# Results for sheets that contain tellurium: layer spacing, mean nearest-neighbour distance and density of states near the Fermi level

In the table I have put together the layer spacing, mean nearest-neighbour distance and density of states near the Fermi level of 6 sheets that contain tellurium. I calculated every value myself in GPAW at the LDA level.

| crystal | form | layer spacing (Å) | mean nearest-neighbour distance (Å) | DOS within 0.2 eV of the Fermi level (states/eV per atom) |
|---|---|---|---|---|
| TaTeS | 3 layers | 6.3913 | 2.5464 | 0.74 |
| Ni2TeSe | 3 layers | 5.4739 | 2.3565 | 0.96 |
| ZrTe2 | 2 layers | 6.5039 | 2.8527 | 0.32 |
| B2TeC | parallel, B over B | 5.9400 | 1.7773 | 0.21 |
| HfTe2 | 2 layers | 6.5275 | 2.8336 | 0.29 |
| CoTe2 | turned 180°, Te over Te | 5.8651 | 2.4782 | 0.55 |

Crystals with a larger layer spacing mostly have a larger mean nearest-neighbour distance as well, though this is a tendency and not a strict rule. An example that breaks the pattern is B2TeC compared with Ni2TeSe. Its layer spacing (5.9400 Å) is larger than that of Ni2TeSe (5.4739 Å), and still its mean nearest-neighbour distance (1.7773 Å) is smaller than the 2.3565 Å of Ni2TeSe. I found the largest mean nearest-neighbour distance for ZrTe2, at 2.8527 Å, while the smallest belongs to B2TeC, at 1.7773 Å.